Calculated distance to the site's neighbours, maximum gap near the Fermi level and change in volume per atom of point defects in crystals that contain aluminium

The distance to the site's neighbours, maximum gap near the Fermi level and change in volume per atom of 17 point defects in crystals that contain aluminium are given below. These values come from calculations with PBEsol in VASP.

| crystal | crystal structure | defect | mean distance to neighbours (Å) | max. gap near the Fermi level (eV) | change in volume (%) |
|---|---|---|---|---|---|
| Al3Ga4SbAs6 | I-4m2 | 16.7% C | 2.12 | 0.4 | −8.55 |
| Al2GaN3 | P3m1 | Cd-doped, cell of 24 atoms | 2.15 | 2.0 | 2.93 |
| Al4SbAs2P | R3m | Te-doped, cell of 32 atoms | 2.69 | 0.7 | −0.27 |
| AlPS4 | I-4 | 12.5% Ge | 2.21 | 2.1 | 0.11 |
| GaAlN2 | P3m1 | 12.5% O, +0.5% biaxial strain in the (0001) plane | 1.98 | 2.1 | 1.41 |
| AlN | P6_3/mmc | S-doped, cell of 48 atoms | 2.23 | 2.9 | 3.39 |
| AlSb | wurtzite | Zn-doped, cell of 36 atoms | 2.62 | 0.9 | −0.45 |
| Al2GaSb3 | P3m1 | Sn-doped, cell of 24 atoms | 2.64 | 0.5 | 0.06 |
| Al2Ga2As3P | Pm | 8.33% Si | 2.40 | 0.7 | −0.12 |
| Al3Ga4As7 | R3m | P-doped, cell of 42 atoms | 2.38 | 0.8 | −0.57 |
| BaAl2Si2O8 | P-3 | Sn-doped, cell of 39 atoms | 1.93 | 4.0 | 2.87 |
| AlGaO3 | Cm | 25% Sn | 2.16 | 2.2 | 6.08 |
| GaAl3N4 | P3m1 | Fe-doped, cell of 32 atoms | 1.95 | 0.5 | 0.09 |
| Al5GaAs6 | Pmm2 | Si-doped, cell of 24 atoms | 2.42 | 0.9 | 0.00 |
| AlGa2In3P6 | P3m1 | 5.56% Ge | 2.56 | 0.3 | 0.49 |
| AlGa2InO6 | R3 | Hg-doped, cell of 40 atoms | 2.29 | 2.0 | 0.72 |
| ScAlGa2N4 | P-42m | Sn-doped, cell of 32 atoms | 2.11 | 2.1 | 3.16 |

A tendency appears when we sort by the change in volume per atom. As the change in volume per atom becomes larger, the maximum gap near the Fermi level mostly becomes larger. AlGa2In3P6 with 5.56% Ge and Zn-doped AlSb run against this tendency. Although AlGa2In3P6 with 5.56% Ge has the larger change in volume per atom (0.49 %, compared with −0.45 % for Zn-doped AlSb), its maximum gap near the Fermi level of 0.3 eV is smaller than the 0.9 eV of Zn-doped AlSb.